# A table of films with (0001) faces with their minimum direct gap and ionisation energy

We calculated the minimum direct gap and ionisation energy of 15 films with (0001) faces with LDA in GPAW 26.7.0, and the table collects the results.

| crystal | crystal structure | film | minimum direct gap (eV) | ionisation energy (eV) |
|---|---|---|---|---|
| Na3Bi(0001) | P6_3/mmc | 9.6 Å | 0.2 | 3.031 |
| K3P(0001) | P6_3/mmc | 14.6 Å | 0.5 | 2.287 |
| Bi(0001) | R-3m | 3.8 Å | 0.5 | 4.935 |
| Te(0001) | P3_121 | 11.9 Å | 0.5 | 5.352 |
| SiSn(0001) | R-3m | 20.6 Å, H-capped | 0.5 | 4.620 |
| Sn(0001) | P6_3/mmc | 3.8 Å, H-capped | 0.7 | 5.016 |
| Ag3AuS2(0001) | R32 | 8.2 Å | 1.1 | 6.223 |
| Si15As2N18(0001) | – | 7 Å, As at the surface | 1.2 | 5.513 |
| GeS2(0001) | P3_221 | 9.2 Å | 1.5 | 6.772 |
| Si15Sb2N18(0001) | – | 7 Å, Sb at the surface | 1.5 | 5.423 |
| CdSnO3(0001) | – | 15 Å, Cd at the surface | 1.5 | 6.652 |
| SrCd2Sn3O9(0001) | – | 15 Å, Sr at the surface | 1.7 | 3.451 |
| MgCd2Sn3O9(0001) | – | 15 Å, Mg at the surface | 1.7 | 6.398 |
| GeO2(0001) | P3_221 | 5.6 Å | 2.2 | 8.268 |
| MgSnO3(0001) | R-3 | 18.6 Å | 3.1 | 6.315 |

Crystals with a higher ionisation energy mostly have a larger minimum direct gap as well. Ag3AuS2(0001) and SrCd2Sn3O9(0001) go against this tendency: Ag3AuS2(0001) has the higher ionisation energy (6.223 eV against 3.451 eV), yet its minimum direct gap, 1.1 eV, is smaller than that of SrCd2Sn3O9(0001), 1.7 eV. Of the crystals listed, 5 contain oxygen. Their mean minimum direct gap is 2.0 eV, compared with 0.8 eV for the others.